Mean nearest-neighbour distance and transverse speed of sound of crystals that contain tantalum: calculated values

For 9 crystals that contain tantalum, the mean nearest-neighbour distance and transverse speed of sound given here were obtained from calculations with PET-OMAD-S, performed in UPET 0.3.1.

| crystal | structure | mean nearest-neighbour distance (Å) | transverse speed of sound (km/s) |
|---|---|---|---|
| TaNb4VN6 | Amm2 | 2.15 | 4.3 |
| TaVAl2O8 | P2 | 1.84 | 3.8 |
| HfTaN2 | P-3m1 | 2.24 | 3.3 |
| Ta3Nb4N7 | C2/m | 2.16 | 3.2 |
| HfTa3Si8 | Amm2 | 2.52 | 2.9 |
| TaVS5 | P-1 | 2.27 | 2.8 |
| TaNbP2 | P-6m2 | 2.52 | 2.4 |
| Ta5Sb2As2 | C2/m | 2.68 | 2.4 |
| TaVSe5 | P-1 | 2.44 | 2.3 |

The values of the transverse speed of sound span the interval between 2.3 km/s, found for TaVSe5, and 4.3 km/s, found for TaNb4VN6. The table shows a tendency for the transverse speed of sound to decrease as the mean nearest-neighbour distance increases, such that crystals with a larger mean nearest-neighbour distance mostly have a lower transverse speed of sound. One deviation concerns HfTa3Si8 and TaVSe5. The mean nearest-neighbour distance is larger for HfTa3Si8, at 2.52 Å against 2.44 Å, but the transverse speed of sound of HfTa3Si8, 2.9 km/s, is higher than that of TaVSe5, 2.3 km/s. The crystals TaNb4VN6 and Ta3Nb4N7 are almost equal in mean nearest-neighbour distance (2.15 Å and 2.16 Å) but distinctly different in transverse speed of sound (4.3 km/s and 3.2 km/s).